Calculated net spin moment per atom and degree of spin polarisation near the Fermi level of crystals that contain germanium

The table below gives calculated values of the net spin moment per atom and degree of spin polarisation near the Fermi level for 11 crystals that contain germanium. All calculations used LAK as implemented in VASP 6.6.1. All calculations were performed on structures relaxed beforehand with PBE.

```json
[
  {"crystal": "MgMnGe (P4/nmm)", "net moment per atom (μB)": 1.1, "degree of spin polarisation (%)": 0},
  {"crystal": "Mn3FeGe4 (R3)", "net moment per atom (μB)": 1.2, "degree of spin polarisation (%)": 2},
  {"crystal": "Co4Si3Ge (Pm)", "net moment per atom (μB)": 0.3, "degree of spin polarisation (%)": 4},
  {"crystal": "NdNi2Ge2 (I4/mmm)", "net moment per atom (μB)": 0.9, "degree of spin polarisation (%)": 30},
  {"crystal": "MnCo2Ge (Heusler)", "net moment per atom (μB)": 1.3, "degree of spin polarisation (%)": 31},
  {"crystal": "MnGeN2 (P3m1)", "net moment per atom (μB)": 1.1, "degree of spin polarisation (%)": 34},
  {"crystal": "Co2Pt4Ge3 (Amm2)", "net moment per atom (μB)": 0.3, "degree of spin polarisation (%)": 36},
  {"crystal": "MnFe2Ge (Heusler)", "net moment per atom (μB)": 1.8, "degree of spin polarisation (%)": 52},
  {"crystal": "Co2PdRuGe2 (P-6m2)", "net moment per atom (μB)": 0.7, "degree of spin polarisation (%)": 63},
  {"crystal": "MnRh2Ge (Heusler)", "net moment per atom (μB)": 1.3, "degree of spin polarisation (%)": 86},
  {"crystal": "TaRuGePbO6 (F-43m)", "net moment per atom (μB)": 0.1, "degree of spin polarisation (%)": 98}
]
```

The degree of spin polarisation near the Fermi level ranges from 0 % for MgMnGe to 98 % for TaRuGePbO6. Within this set, the net spin moment per atom shows no evident dependence on the degree of spin polarisation near the Fermi level.